### Crystals that contain aluminium, mean nearest-neighbour distance, density, formation energy and effective electron mass

The numbers in this table are calculated, not measured: mean nearest-neighbour distance, density, formation energy and effective electron mass for 10 crystals that contain aluminium, from PBE runs in VASP. Calculations of this kind don't show whether all of these crystals can be made, and some exist only on paper.

```json
[
  {"crystal": "La2YAlO6", "structure": "Pm", "mean nearest-neighbour distance (Å)": 2.05, "density (g/cm³)": 4.720, "formation energy (eV/atom)": -3.3013, "electron mass (mₑ)": 0.55},
  {"crystal": "AlInCu2O4", "structure": "Pnnm", "mean nearest-neighbour distance (Å)": 1.91, "density (g/cm³)": 5.669, "formation energy (eV/atom)": -1.5478, "electron mass (mₑ)": 0.54},
  {"crystal": "YScAl2N4", "structure": "Cm", "mean nearest-neighbour distance (Å)": 2.07, "density (g/cm³)": 4.537, "formation energy (eV/atom)": -1.3135, "electron mass (mₑ)": 0.38},
  {"crystal": "Sc4Al2InN7", "structure": "R3m", "mean nearest-neighbour distance (Å)": 2.19, "density (g/cm³)": 4.869, "formation energy (eV/atom)": -1.3085, "electron mass (mₑ)": 0.48},
  {"crystal": "AlGa2In3Cu6O12", "structure": "P-31m", "mean nearest-neighbour distance (Å)": 1.92, "density (g/cm³)": 5.932, "formation energy (eV/atom)": -1.2929, "electron mass (mₑ)": 0.47},
  {"crystal": "CaAl4PbSe8", "structure": "P422", "mean nearest-neighbour distance (Å)": 2.53, "density (g/cm³)": 4.440, "formation energy (eV/atom)": -1.0012, "electron mass (mₑ)": 0.38},
  {"crystal": "LiCr4AlS8", "structure": "F-43m", "mean nearest-neighbour distance (Å)": 2.34, "density (g/cm³)": 3.272, "formation energy (eV/atom)": -0.8729, "electron mass (mₑ)": 0.52},
  {"crystal": "Al3GaIn2N6", "structure": "P3m1", "mean nearest-neighbour distance (Å)": 1.95, "density (g/cm³)": 5.120, "formation energy (eV/atom)": -0.6503, "electron mass (mₑ)": 0.18},
  {"crystal": "Al2Ga2InAs4P", "structure": "Cm", "mean nearest-neighbour distance (Å)": 2.47, "density (g/cm³)": 4.401, "formation energy (eV/atom)": -0.3811, "electron mass (mₑ)": 0.06},
  {"crystal": "Al5Sb2As2P", "structure": "Cm", "mean nearest-neighbour distance (Å)": 2.49, "density (g/cm³)": 3.653, "formation energy (eV/atom)": -0.3513, "electron mass (mₑ)": 0.37}
]
```

Of all crystals in the table, La2YAlO6 has the largest effective electron mass (0.55 mₑ) and Al2Ga2InAs4P the smallest effective electron mass (0.06 mₑ). On the whole, crystals with a larger effective electron mass have a lower formation energy, though not every pair follows this. LiCr4AlS8 and YScAl2N4 don't fit this. The effective electron mass of LiCr4AlS8 is larger (0.52 mₑ vs. 0.38 mₑ), but its formation energy of −0.8729 eV/atom is higher than the −1.3135 eV/atom of YScAl2N4. With effective electron mass values of 0.55 mₑ and 0.54 mₑ, La2YAlO6 and AlInCu2O4 are almost level, yet their formation energies differ clearly (−3.3013 eV/atom against −1.5478 eV/atom). On average, the effective electron mass is 0.24 mₑ for the 3 crystals that contain gallium and 0.46 mₑ for the others.